Using SevenNet at the SevenNet-0 level, we have calculated the transverse speed of sound, elastic constant C44 and bulk modulus of 18 crystals of space group P-62m, and the table below sets them side by side.

```
crystal,transverse speed of sound (km/s),C44 (GPa),bulk modulus (GPa)
ThCs2F6,1.7,10.2,40.2
ThRb2F6,1.8,12.9,41.4
CaCuSi,2.7,38.8,75.2
YCdPd,1.3,18.2,76.7
Zr6TiTe2,1.9,26.5,86.2
LiHf5,1.1,17.3,93.0
Hf5Cd,0.7,11.6,95.3
Zr10Al3P3,2.3,27.9,100.9
ThAlRh,1.3,18.8,120.5
ZrNiSn,1.7,30.5,124.5
V10Si3Sn3,2.7,45.7,145.1
Zr3Co3Si2Ge,2.8,74.8,155.7
Hf3Co3Si2Ge,2.3,71.7,166.6
Ti3Co3Si2Ge,2.9,68.0,179.1
HfRhSi,2.0,59.0,180.6
Ni6Si2Ge,2.4,68.3,183.4
TaNb5C3N3,3.1,92.5,272.7
TaNb5C6,3.1,104.9,299.0
```

- The table suggests that the elastic constant C44 generally follows the bulk modulus: crystals whose bulk modulus is higher mostly have an elastic constant C44 that is higher too.
- The tendency does not hold for Hf5Cd and CaCuSi. With a higher bulk modulus (95.3 GPa against 75.2 GPa), Hf5Cd still has a lower elastic constant C44 (11.6 GPa against 38.8 GPa).
- For the 3 crystals that contain thorium, the mean bulk modulus is 67.4 GPa, and for all the others it is 148.9 GPa.
- In the table, TaNb5C6 has the highest bulk modulus and ThCs2F6 the lowest, with values of 299.0 GPa and 40.2 GPa respectively.
- Consider Ti3Co3Si2Ge 179.1 GPa, Zr3Co3Si2Ge 155.7 GPa, Hf3Co3Si2Ge 166.6 GPa. Here one element moves down its group of the periodic table, and the bulk modulus goes up at some steps and down at others.